Log entry, crystals that contain aluminium: volume per atom and density

For this entry we calculated the volume per atom and density of 11 crystals that contain aluminium, using r2SCAN as implemented in VASP. Keep in mind that the mean atomic mass is fixed by the formula and is not an output of the calculations.

| crystal | structure | volume per atom (Å³) | mean atomic mass (u) | density (g/cm³) |
|---|---|---|---|---|
| Al5Ru3 | Pmmm | 13.62 | 54.77 | 6.675 |
| Al2Ru | Fddd | 13.74 | 51.68 | 6.244 |
| AlSn | WC type | 24.69 | 72.85 | 4.899 |
| Al7Ru8 | C2/m | 13.77 | 66.50 | 8.019 |
| YbAl3 | Cu3Au type | 18.44 | 63.50 | 5.718 |
| Al2Tl | cubic Laves | 21.65 | 86.11 | 6.604 |
| Al3Ag | Cu3Au type | 16.40 | 47.20 | 4.780 |
| AlCu3 | Cu3Au type | 12.10 | 54.41 | 7.466 |
| Al2Cu | I4/mcm | 14.40 | 39.17 | 4.517 |
| Cs3Al | Cu3Au type | 62.96 | 106.43 | 2.807 |
| Ga3AlAs4 | P3m1 | 22.81 | 66.98 | 4.876 |

No crystal in the table has a density above that of Al7Ru8 (8.019 g/cm³) or below that of Cs3Al (2.807 g/cm³). If you sort by volume per atom, you will see the density fall as the volume per atom rises for most of the crystals, though not for every one. Take AlSn (volume per atom 24.69 Å³, density 4.899 g/cm³) and Al2Cu (volume per atom 14.40 Å³, density 4.517 g/cm³). The first has the larger volume per atom, but its density is higher, which goes against the trend. It may look odd that AlSn is denser than Al2Cu while taking up more volume per atom. The explanation is the mean atomic mass: 72.85 u for AlSn against 39.17 u for Al2Cu. Since density is mean atomic mass over volume per atom, the heavier atoms more than make up for the extra room. A further exception comes from comparing Al7Ru8 with Al5Ru3. For volume per atom, Al7Ru8 reaches 13.77 Å³ and Al5Ru3 reaches 13.62 Å³, so the volume per atom of Al7Ru8 is larger. Even so, the density of Al7Ru8 (8.019 g/cm³) is higher than that of Al5Ru3 (6.675 g/cm³). Although Al7Ru8 has the larger volume per atom, it is the denser of the two because its atoms are heavier on average, 66.50 u against 54.77 u for Al5Ru3. Density is the mean atomic mass divided by the volume per atom, so this fully accounts for it. The mean density is 6.979 g/cm³ among the 3 crystals that contain ruthenium and 5.208 g/cm³ among the rest.